The following table gathers the elastic constant C44, elastic constant C12 and Young's modulus of 7 crystals that contain lead. All values come from calculations with RPBE, carried out in SIESTA 5.4.2.

| crystal | structure | C44 (GPa) | C12 (GPa) | Young's modulus (GPa) |
|---|---|---|---|---|
| MgPb3 | P-6m2 | 5.0 | 26.7 | 19.1 |
| RbPb2PBr2 | P-6m2 | 14.8 | 18.6 | 31.0 |
| CdPb2Te3 | P-3m1 | 24.6 | 26.4 | 47.5 |
| CdPb2Se3 | P-3m1 | 23.2 | 33.9 | 50.3 |
| Ge2SnPb | P-4m2 | 27.6 | 15.2 | 54.0 |
| CdPb2S3 | P-3m1 | 28.3 | 41.0 | 61.3 |
| YPbPS | P4/mmm | 26.9 | 57.4 | 100.5 |

Of the crystals in the table, CdPb2S3 has the highest elastic constant C44, 28.3 GPa, and MgPb3 the lowest, 5.0 GPa. On the whole, crystals with a higher elastic constant C44 also tend to have a higher Young's modulus, although the trend is not without exceptions.

Looking closely, CdPb2Te3 and CdPb2Se3 do not fit the pattern. The elastic constant C44 is 24.6 GPa for CdPb2Te3 and 23.2 GPa for CdPb2Se3, while the Young's modulus is 47.5 GPa for CdPb2Te3 and 50.3 GPa for CdPb2Se3, so the Young's modulus of CdPb2Te3 is lower. Consider CdPb2S3 28.3 GPa, CdPb2Se3 23.2 GPa, CdPb2Te3 24.6 GPa. Here one element moves down its group of the periodic table, and the elastic constant C44 goes up at some steps and down at others.